### Table of maximum shift of a host atom and density of states near the Fermi level for germanium vacancies

The table lists the maximum shift of a host atom and density of states near the Fermi level of 7 germanium vacancies, calculated with r2SCAN in GPAW 26.7.0.

| crystal | crystal structure | defect | max. shift of a host atom (Å) | DOS within 0.4 eV of the Fermi level (states/eV per atom) |
|---|---|---|---|---|
| WMo3Si4Ge4 | P4mm | Ge vacancy (next to 5 Ge, 4 Mo and 1 W), cell of 23 atoms | 0.189 | 0.38 |
| Li2CdGe | Heusler | Ge vacancy, cell of 31 atoms | 0.089 | 0.28 |
| SiGeSn | P3m1 | Ge vacancy (next to 4 Sn), cell of 23 atoms | 0.410 | 0.24 |
| Ge7C | P-43m | Ge vacancy (next to 1 C), cell of 31 atoms | 0.374 | 0.23 |
| Ge | diamond | Ge vacancy, cell of 31 atoms | 0.236 | 0.20 |
| Ge3C | R3m | Ge vacancy (next to 1 C), cell of 27 atoms | 0.510 | 0.14 |
| Si4GeC3 | Amm2 | Ge vacancy, cell of 31 atoms | 0.448 | 0.09 |

The Ge vacancy in WMo3Si4Ge4 has the highest density of states near the Fermi level in the table, at 0.38 states/eV per atom, while the Ge vacancy in Si4GeC3 has the lowest, at 0.09 states/eV per atom. Crystals with a larger maximum shift of a host atom generally have a lower density of states near the Fermi level, though not without exception. The tendency does not hold for the Ge vacancy in SiGeSn and the Ge vacancy in Ge. Although the Ge vacancy in SiGeSn has a larger maximum shift of a host atom (0.410 Å, against 0.236 Å for the Ge vacancy in Ge), its density of states near the Fermi level of 0.24 states/eV per atom is higher than the 0.20 states/eV per atom of the Ge vacancy in Ge.